# Calculated band gaps for crystals of three elements

Using VASP at the PBEsol+U level, we computed the band gaps of 7 crystals of three elements. The table collects these results. The structures used here were not relaxed with the same method: they had been relaxed with PBEsol beforehand. The mean atomic mass in the table is not a result of the calculations. It follows from the formula alone.

| crystal | mean atomic mass (u) | band gap (eV) |
|---|---|---|
| CoHg3O4 (Pm) | 90.6 | 0.000 |
| GdGaO3 (R3c) | 55.0 | 3.811 |
| CrAuO2 (C2/m) | 70.2 | 1.030 |
| In2NiCl4 (I4/mmm) | 61.4 | 0.708 |
| Hg7Se2S5 (I-4m2) | 123.0 | 0.000 |
| HfSnO4 (P-4m2) | 60.2 | 1.857 |
| Cu2IBr (P-4m2) | 83.5 | 1.563 |

In most cases, the crystal with the higher mean atomic mass has the smaller band gap. The tendency does not hold for Cu2IBr and In2NiCl4. The mean atomic mass of Cu2IBr is higher, 83.5 u against 61.4 u, but its band gap, 1.563 eV, is larger than that of In2NiCl4, 0.708 eV.